Surface energy relative to the bulk and H2, minimum direct gap and electron affinity for a set of films that contain germanium

For 6 films that contain germanium I computed surface energy relative to the bulk and H2, minimum direct gap and electron affinity at the r2SCAN level in VASP. The table gives the values.

| crystal | crystal structure | film | surface energy against bulk and H2 (J/m²) | minimum direct gap (eV) | electron affinity (eV) |
|---|---|---|---|---|---|
| GeSn(10-10) | wurtzite | 11.2 Å, H-capped | 0.38 | 0.7 | 3.8 |
| Ge3Sn(11-20) | R3m | 6.3 Å, H-capped | 0.33 | 1.7 | 3.4 |
| SiGe(10-10) | wurtzite | 16.9 Å, H-capped | 0.22 | 0.9 | 3.5 |
| Si2Ge3Sn(010) | Imm2 | 12.1 Å, H-capped | 0.24 | 0.8 | 3.4 |
| Si2Ge(11-20) | P3m1 | 3.9 Å, H-capped | 0.18 | 2.4 | 2.8 |
| SiGe2(100) | C2/m | 17.8 Å, H-capped | 0.26 | 1.1 | 3.4 |

- Sorting by minimum direct gap shows a tendency: the crystals with a larger minimum direct gap mostly have a smaller electron affinity.
- This does not hold for SiGe(10-10) and Si2Ge3Sn(010). Although SiGe(10-10) has the larger minimum direct gap (0.9 eV against 0.8 eV), its electron affinity of 3.5 eV is larger than that of Si2Ge3Sn(010), 3.4 eV.
- The largest value of minimum direct gap in this set, 2.4 eV, is that of Si2Ge(11-20). The smallest, 0.7 eV, is that of GeSn(10-10).